## Young's modulus and birefringence for a set of crystals that contain tungsten

The table lists the Young's modulus and birefringence of 14 crystals that contain tungsten, calculated with PBEsol in VASP.

```
crystal           Young's modulus (GPa)  birefringence, extraordinary less ordinary index
BeWO4 (F-43m)                      76.3                                             0.000
Ba2CdWO6 (Fm-3m)                  150.2                                             0.000
WPbO4 (I4_1/a)                     67.7                                            −0.073
Ba2ZnWO6 (Fm-3m)                  164.2                                             0.000
Ba2CaWO6 (I4/m)                   132.2                                             0.018
Li2TiWO6 (R3)                     116.2                                            −0.451
ScInW2O8 (P-3m1)                   46.4                                            −0.091
SrW2PbO8 (I-4)                     75.6                                            −0.031
Ba2WTeO8 (I-4)                     64.9                                             0.008
Ba2WMoO8 (I-4)                     66.6                                             0.000
Mg6WTeO12 (R-3)                   175.7                                            −0.048
Na4WMoO8 (F-43m)                   78.2                                             0.000
WMoPb2O8 (I-4)                     70.0                                            −0.089
SrWO4 (I4_1/a)                     83.5                                             0.017
```

Among these crystals, the birefringence is highest for Ba2CaWO6 and lowest for Li2TiWO6, at 0.018 and -0.451 respectively. In this table, the birefringence and the Young's modulus show no clear relation to each other.